# Calculated band gap, maximum atomic spin moment and surface energy of films that contain gallium

The following values of band gap, maximum atomic spin moment and surface energy were obtained from PBEsol calculations in GPAW 26.7.0 for 7 films that contain gallium.

```
crystal,crystal structure,film,band gap (eV),max. spin moment of an atom (μB),surface energy (J/m²)
MnGaFeBi(100),Pmn2_1,6.2 Å,0.000,3.1,1.160
TiMnGa2(110),Pmmm,4.4 Å,0.000,3.0,1.544
MnGa(110),P4/mmm,11.3 Å,0.000,2.9,1.732
GaCo3(0001),P6_3/mmc,6.1 Å,0.000,1.6,1.909
Ga3Fe(001),P4_2/mnm,16.2 Å,0.000,1.2,1.943
GaFe3(110),Fm-3m,4.0 Å,0.000,2.6,2.167
GaFe2Co3(110),P4/mmm,8.0 Å,0.000,2.8,2.269
```

Of all crystals listed, GaFe2Co3(110) has the highest surface energy (2.269 J/m²), while MnGaFeBi(100) has the lowest (1.160 J/m²). Crystals with a higher surface energy tend to have a smaller maximum atomic spin moment. One exception concerns GaFe2Co3(110) and GaCo3(0001). The surface energy is higher for GaFe2Co3(110) (2.269 J/m²) than for GaCo3(0001) (1.909 J/m²), while the maximum atomic spin moment of GaFe2Co3(110), at 2.8 μB, is larger than that of GaCo3(0001), at 1.6 μB.